### Density, volume per atom and formation energy of crystals of three elements

Calculations with PBE in GPAW gave the density, volume per atom and formation energy of 19 crystals of three elements, which are collected in the table. Mean atomic masses follow from the formulas alone and are not part of the computed results.

| crystal | structure | mean atomic mass (u) | density (g/cm³) | volume per atom (Å³) | formation energy (eV/atom) |
|---|---|---|---|---|---|
| Ta5AlC6 | Pmmm | 83.6 | 12.605 | 11.02 | -0.5044 |
| NaAlPt3 | P6/mmm | 127.0 | 12.002 | 17.58 | -0.5546 |
| TiTaGe2 | P4mm | 93.5 | 9.258 | 16.77 | -0.2965 |
| Ni3Cu3Sn2 | Pm | 75.5 | 9.169 | 13.68 | -0.0844 |
| RuWO4 | Pmmm | 58.2 | 8.759 | 11.02 | -1.4660 |
| GaCu6Sn | P-6m2 | 71.2 | 8.588 | 13.77 | -0.0334 |
| LiGa2Au | Heusler | 85.8 | 8.585 | 16.60 | -0.3275 |
| WMoSi4 | P4/mmm | 65.4 | 7.944 | 13.66 | -0.4111 |
| LaPbP | P-6m2 | 125.7 | 7.599 | 27.47 | -0.5273 |
| Lu2Al3In3 | Pmm2 | 96.9 | 7.549 | 21.32 | -0.3178 |
| Tl3Se3N | R3m | 123.4 | 7.404 | 27.68 | 0.1151 |
| CoPdSi2 | P2_1 | 55.4 | 7.269 | 12.65 | -0.3924 |
| AlCoCu | P3m1 | 49.8 | 6.595 | 12.55 | -0.0255 |
| ZnCdSb4 | F222 | 110.8 | 6.069 | 30.32 | 0.0037 |
| Sn2SeS | P4/mmm | 87.1 | 5.487 | 26.36 | -0.4071 |
| NaAuF4 | I4/mcm | 49.3 | 5.462 | 15.00 | -1.6737 |
| KInPd | half-Heusler | 86.8 | 4.977 | 28.95 | 0.0099 |
| CsMnI3 | P6_3/mmc | 113.7 | 4.465 | 42.28 | -1.0382 |
| Sc4CN3 | Pm-3m | 29.2 | 4.127 | 11.76 | -1.4704 |

As a tendency, the crystals whose mean atomic mass is higher also show a larger volume per atom. An exception is found in Ta5AlC6 and NaAuF4: the mean atomic mass of Ta5AlC6 is higher (83.6 u against 49.3 u), but its volume per atom of 11.02 Å³ is smaller than the 15.00 Å³ of NaAuF4.